For 13 crystals that contain oxygen, the cohesive energy and band gap were calculated with r2SCAN in the unnamed plane-wave code, and the results are collected below. The mean atomic mass needs no calculation of the crystal, since it follows from the formula alone.

| crystal | structure | cohesive energy (eV/atom) | band gap (eV) | mean atomic mass (u) |
|---|---|---|---|---|
| HfO2 | Pbca | 7.80 | 4.8 | 70 |
| HfO2 | Pca2_1 | 7.80 | 5.0 | 70 |
| Ta2O5 | Pmmn | 7.38 | 2.9 | 63 |
| Ta2O5 | Cmmm | 7.38 | 2.7 | 63 |
| BaTaO3 | Pm-3m | 6.85 | 0.0 | 73 |
| ScAlMgO4 | R3m | 6.33 | 5.1 | 23 |
| BaScO2F | P4/mmm | 6.24 | 3.6 | 47 |
| PbZrO3 | Amm2 | 6.11 | 3.1 | 69 |
| Ba2TiO4 | P4/mmm | 6.03 | 2.4 | 55 |
| TiOF2 | P4_2/mmc | 5.75 | 2.4 | 25 |
| InGaZnO4 | R3m | 4.46 | 1.8 | 45 |
| MgO2H2 | P-3m1 | 4.28 | 5.2 | 12 |
| Li2O | antifluorite | 3.98 | 5.8 | 10 |

Crystals with a higher cohesive energy tend to have a higher mean atomic mass as well. One exception is ScAlMgO4, which has a higher cohesive energy than Ba2TiO4 (6.33 eV/atom against 6.03 eV/atom) but a lower mean atomic mass (23 u against 55 u). The 3 crystals that contain tantalum have a mean cohesive energy of 7.20 eV/atom, against 5.88 eV/atom for the others.